Volume per atom and density of states near the Fermi level, crystals of two elements

The table lists volume per atom and density of states near the Fermi level for 8 crystals of two elements, calculated with PBEsol in VASP.

| crystal | structure | volume per atom (Å³) | DOS within 0.2 eV of the Fermi level (states/eV per atom) |
|---|---|---|---|
| Hf3Pt | Pm-3n | 18.9 | 1.09 |
| NiCu3 | C2/m | 11.0 | 0.51 |
| NbW | Cmm2 | 16.5 | 0.65 |
| Al2Co5 | R-3m | 11.1 | 1.28 |
| FeAu3 | C2/m | 15.8 | 0.70 |
| Nb2Ge | CdI2 type | 17.8 | 0.57 |
| SmS | rock salt | 23.0 | 4.01 |
| InBi | rock salt | 29.8 | 0.63 |

No clear relation between density of states near the Fermi level and volume per atom shows in this table. Volume per atom is largest for InBi (29.8 Å³) and smallest for NiCu3 (11.0 Å³).